The band gap and electron affinity of sheets that contain sulfur

For 8 sheets that contain sulfur, the band gap and electron affinity were calculated with r2SCAN+D3(BJ), using GPAW. The table collects the results.

| crystal | form | band gap (eV) | electron affinity (eV) |
|---|---|---|---|
| SiS2 | 3 layers | 1.967 | 3.9 |
| Mo2Se3S | 2 layers | 1.138 | 4.0 |
| NbS2Br2 | single layer | 1.912 | 4.0 |
| Bi2S2O | 2 layers | 0.866 | 4.2 |
| GeS2 | 3 layers | 1.639 | 4.3 |
| TiS3 | 3 layers | 0.509 | 5.1 |
| ZrHf3Se3S5 | single layer | 1.068 | 5.2 |
| MnS2 | 2 layers | 0.591 | 5.3 |

In general, the electron affinity is smaller where the band gap is larger, though not in every case. Compare GeS2 with Mo2Se3S: a larger band gap for GeS2 (1.639 eV against 1.138 eV) comes with a larger electron affinity (4.3 eV against 4.0 eV). SiS2 has the largest band gap in the table, 1.967 eV, and TiS3 has the smallest, at 0.509 eV.